The workflow computed minimum direct gap and density for 10 crystals that contain selenium. It used LDA as the method and VASP as the program. The results are collected in the following table. The chemical formula alone gives the mean atomic mass. It is listed for reference, not as a calculated result.

| crystal | structure | minimum direct gap (eV) | mean atomic mass (u) | density (g/cm³) |
|---|---|---|---|---|
| InSe | R3m | 0.20 | 97 | 5.77 |
| MgZn3Hg2Se6 | P31m | 0.49 | 91 | 6.24 |
| Ga2TeSe | P-3m1 | 0.35 | 87 | 5.49 |
| MoSeS | R3m | 1.73 | 69 | 6.35 |
| Rb5SeCl3 | P-62m | 0.58 | 68 | 2.42 |
| Zn2Cd2SeS3 | Pmm2 | 1.04 | 66 | 5.01 |
| Mo2SeS3 | P3m1 | 1.41 | 61 | 5.77 |
| BeCdSeS | Pmm2 | 1.52 | 58 | 4.85 |
| Mg3CdSe3S | R3m | 2.03 | 57 | 3.78 |
| Mg6SeS5 | P3m1 | 2.68 | 32 | 2.37 |

The minimum direct gap ranges from 0.20 eV for InSe to 2.68 eV for Mg6SeS5. Crystals with a larger minimum direct gap mostly have a lower mean atomic mass. The tendency does not hold for every pair. For MoSeS, the minimum direct gap is larger than for Zn2Cd2SeS3 (1.73 eV and 1.04 eV), but the mean atomic mass is higher (69 u and 66 u). Consider the 6 crystals that contain sulfur. Their minimum direct gap averages 1.73 eV. The remaining crystals average 0.40 eV.